Computed band gaps for crystals that contain germanium

For 10 crystals that contain germanium, we calculated the band gaps with HSE03 in the unnamed code, and the results are collected in the table below. The crystal structures used here had previously been relaxed with PBEsol. The mean atomic mass is not a calculated quantity but follows directly from the chemical formula.

```
crystal	structure	mean atomic mass (u)	band gap (eV)
Ge3SnSe4	Pm-3m	81.6	0.0
GaIr3Ge2	P6/mmm	131.9	0.0
SiGe5N8	Pm	35.9	3.8
Mn3Ge2Sn	P6/mmm	71.5	0.0
Ge3Sb4	P31c	100.7	0.0
GeO2	rutile	34.9	3.3
Ca2GeO4	I4/mmm	31.0	4.8
HfGeO4	F-43m	52.5	5.9
Ca2GeO4	P-3m1	31.0	5.1
SiGe3O8	C2/m	31.2	4.0
```

Across the table, band gap and mean atomic mass broadly move in opposite directions. For HfGeO4 and SiGe3O8, the trend does not hold: the band gap is 5.9 eV for HfGeO4 and 4.0 eV for SiGe3O8, whereas the mean atomic mass is 52.5 u and 31.2 u, respectively, so the mean atomic mass of HfGeO4 is higher. Averaged over the 5 crystals that contain oxygen, the band gap is 4.6 eV. The remaining ones average 0.8 eV.